### Crystals of space group P-3m1, with calculated volume per atom, maximum zone-centre phonon frequency without LO shift and formation energy

This table holds calculated volume per atom, maximum zone-centre phonon frequency without LO shift and formation energy for 10 crystals of space group P-3m1. The method was MACE-MPA-0, and the program MACE.

| crystal | volume per atom (Å³) | max. phonon at Γ, no LO shift (cm⁻¹) | formation energy (eV/atom) |
|---|---|---|---|
| MnFe2Ni9 | 11.24 | 284.85 | -0.103 |
| Cu3IBr2 | 21.22 | 120.48 | -0.128 |
| Fe3Ir6Si2Ge | 13.82 | 318.49 | -0.144 |
| NiPtSe2 | 17.61 | 193.24 | -0.156 |
| YIn2N3 | 13.71 | 493.20 | -0.390 |
| LaCd2Ge2 | 25.62 | 134.23 | -0.399 |
| CdCu2SnO4 | 14.98 | 641.94 | -0.964 |
| AlGaHg2O4 | 13.23 | 573.10 | -1.603 |
| AlInCu2O4 | 12.27 | 710.37 | -1.644 |
| YbGdAl2O6 | 12.23 | 699.97 | -3.079 |

As a tendency, the crystals whose maximum zone-centre phonon frequency without LO shift is higher show a lower formation energy. One departure from this concerns Fe3Ir6Si2Ge and LaCd2Ge2. Although the maximum zone-centre phonon frequency without LO shift of Fe3Ir6Si2Ge is higher, at 318.49 cm⁻¹ against 134.23 cm⁻¹, its formation energy is higher, at -0.144 eV/atom against -0.399 eV/atom.

The maximum zone-centre phonon frequency without LO shift ranges from 120.48 cm⁻¹ for Cu3IBr2 to 710.37 cm⁻¹ for AlInCu2O4. Of the crystals listed, 4 contain oxygen. Their mean maximum zone-centre phonon frequency without LO shift is 656.35 cm⁻¹, while that of the others is 257.42 cm⁻¹. Although AlInCu2O4 and YbGdAl2O6 are close in maximum zone-centre phonon frequency without LO shift, at 710.37 cm⁻¹ and 699.97 cm⁻¹, their formation energy is -1.644 eV/atom and -3.079 eV/atom respectively.